Mean nearest-neighbour distance, formation energy and density of crystals of space group Imma

For this exercise I calculated the mean nearest-neighbour distance, formation energy and density of 15 crystals of space group Imma with PBE, running VASP 6.6.1, and collected the results in the table below. The mean atomic mass column is taken from the formula, not from the calculations.

| crystal | mean nearest-neighbour distance (Å) | formation energy (eV/atom) | density (g/cm³) | mean atomic mass (u) |
|---|---|---|---|---|
| TiBe | 2.33 | −0.0747 | 3.718 | 28.4 |
| HfVW | 2.78 | −0.1145 | 13.218 | 137.8 |
| NbMo | 2.77 | −0.1181 | 9.315 | 94.4 |
| NbVMn | 2.58 | −0.1770 | 7.728 | 66.3 |
| W2Si3Ge | 2.62 | −0.2137 | 10.285 | 87.4 |
| Cd3SnTe4 | 3.05 | −0.2918 | 6.778 | 120.8 |
| HfCoNi | 2.56 | −0.4146 | 12.056 | 98.7 |
| VSnS4 | 2.42 | −0.5281 | 3.750 | 49.6 |
| LiBiI4 | 3.06 | −0.8393 | 4.903 | 120.6 |
| TiBrCl | 2.75 | −1.0310 | 3.992 | 54.4 |
| ZrNbN2 | 2.26 | −1.3339 | 7.629 | 53.0 |
| MgGaInO4 | 2.04 | −1.9798 | 5.380 | 39.0 |
| Y2BiSbO7 | 2.13 | −2.3935 | 6.629 | 56.4 |
| LaLuCl2O2 | 2.54 | −3.0618 | 6.217 | 69.5 |
| CaCeZr2O7 | 2.14 | −3.3578 | 5.234 | 43.1 |

A larger mean nearest-neighbour distance tends to come with a higher mean atomic mass here, although the pattern is not strict. Compare TiBe with Y2BiSbO7: with mean nearest-neighbour distance values of 2.33 Å and 2.13 Å, the mean nearest-neighbour distance of TiBe is larger. Its mean atomic mass, however, is lower, at 28.4 u against 56.4 u. No crystal in the table has a mean nearest-neighbour distance above that of LiBiI4 (3.06 Å) or below that of MgGaInO4 (2.04 Å).